**Calculated shear modulus, lattice parameter c and mean nearest-neighbour distance of crystals of space group Cmmm that contain palladium**

The following table summarises the shear modulus, lattice parameter c and mean nearest-neighbour distance of 13 crystals of space group Cmmm that contain palladium, each calculated with EAM as implemented in LAMMPS.

| crystal | shear modulus (GPa) | c (Å) | mean nearest-neighbour distance (Å) |
|---|---|---|---|
| Co3Ni2Pd5 | 57.38 | 3.674 | 2.6365 |
| Co2PdPt | 66.37 | 2.662 | 2.6202 |
| Ni5Pd2Pt | 56.42 | 3.701 | 2.5644 |
| FePd3 | 57.28 | 2.714 | 2.7033 |
| AuPd3 | 41.12 | 2.790 | 2.7841 |
| CuPd3 | 49.79 | 2.726 | 2.7120 |
| Fe2Ni2PdPt3 | 54.62 | 3.771 | 2.5976 |
| Au7Pd | 30.36 | 2.871 | 2.8532 |
| Fe7PdPt8 | 61.86 | 2.663 | 2.6041 |
| AgPd3 | 43.20 | 2.772 | 2.7715 |
| Ni9PdPt2 | 69.20 | 3.593 | 2.5254 |
| CoNiPd2 | 56.33 | 2.677 | 2.6368 |
| CoNiPdPt | 54.06 | 2.646 | 2.5504 |

In most cases, a larger mean nearest-neighbour distance goes together with a lower shear modulus. A comparison of Co3Ni2Pd5 with CoNiPdPt runs against this tendency: Co3Ni2Pd5 has a larger mean nearest-neighbour distance (2.6365 Å against 2.5504 Å), and yet its shear modulus, 57.38 GPa, is higher than the 54.06 GPa of CoNiPdPt. Co2PdPt and Ni5Pd2Pt are likewise an exception, since Co2PdPt has the larger mean nearest-neighbour distance, 2.6202 Å compared with 2.5644 Å, but a shear modulus that is higher: 66.37 GPa compared with 56.42 GPa. Consider CuPd3 49.79 GPa, AgPd3 43.20 GPa, AuPd3 41.12 GPa. Here one element is exchanged for the one below it in the same group, and each exchange lowers the shear modulus. If the table is split into the 6 crystals that contain platinum and the others, the mean shear modulus is 60.42 GPa for the first group and 47.92 GPa for the second. At the two ends of the range in shear modulus are Ni9PdPt2, with 69.20 GPa, and Au7Pd, with 30.36 GPa.